Calculated outward shift of the neighbours, defect formation energy and maximum shift of a host atom for 10 point defects in crystals that contain magnesium are given in the table. The calculations used MACE-MPA-0+D3(BJ) as implemented in MACE.

\begin{tabular}{lrrrrr}
\hline
crystal & crystal structure & defect & mean outward shift of neighbours (Å) & defect formation energy (eV) & max. shift of a host atom (Å) \\
\hline
MgZnO2 & P3m1 & Mg vacancy, cell of 35 atoms & 0.23 & 7.0 & 0.486 \\
MgZnCdO3 & P3m1 & O vacancy (next to 1 Cd and 3 Mg), cell of 23 atoms & -0.08 & 5.2 & 0.476 \\
Mg3ZnO4 & Pmm2 & O vacancy (site 2 of 4), +0.75\% biaxial strain in the (010) plane, cell of 31 atoms & -0.09 & 5.6 & 0.368 \\
MgCuO3 & R-3 & O vacancy, cell of 39 atoms & 0.07 & 0.7 & 0.269 \\
MgCdF4 & P4/mmm & Cd-on-Mg antisite, cell of 24 atoms & 0.12 & 3.7 & 0.122 \\
MgZnSe2 & P3m1 & Zn vacancy (site 3 of 3), cell of 35 atoms & -0.08 & 3.3 & 0.121 \\
MgSn3O4 & I4mm & Sn-on-Mg antisite, cell of 32 atoms & -0.01 & 1.8 & 0.079 \\
Mg2Ge & antifluorite & Ge vacancy, cell of 23 atoms & -0.07 & 1.6 & 0.070 \\
Mg3Zn5O8 & Cm & Mg-on-Zn antisite (site 1 of 4), cell of 32 atoms & -0.02 & -2.5 & 0.038 \\
MgNb2S4 & Pnnm & Nb-on-Mg antisite, cell of 28 atoms & -0.01 & 1.4 & 0.030 \\
\hline
\end{tabular}

At the upper end of the defect formation energy values is the Mg vacancy in MgZnO2 with 7.0 eV. At the lower end is the Mg-on-Zn antisite in Mg3Zn5O8 with −2.5 eV. The defect formation energy and the maximum shift of a host atom broadly rise together. Crystals with a higher defect formation energy mostly also have a larger maximum shift of a host atom. One departure from the trend: the Sn-on-Mg antisite in MgSn3O4 has a higher defect formation energy than the O vacancy in MgCuO3 (1.8 eV versus 0.7 eV), while its maximum shift of a host atom is smaller (0.079 Å versus 0.269 Å).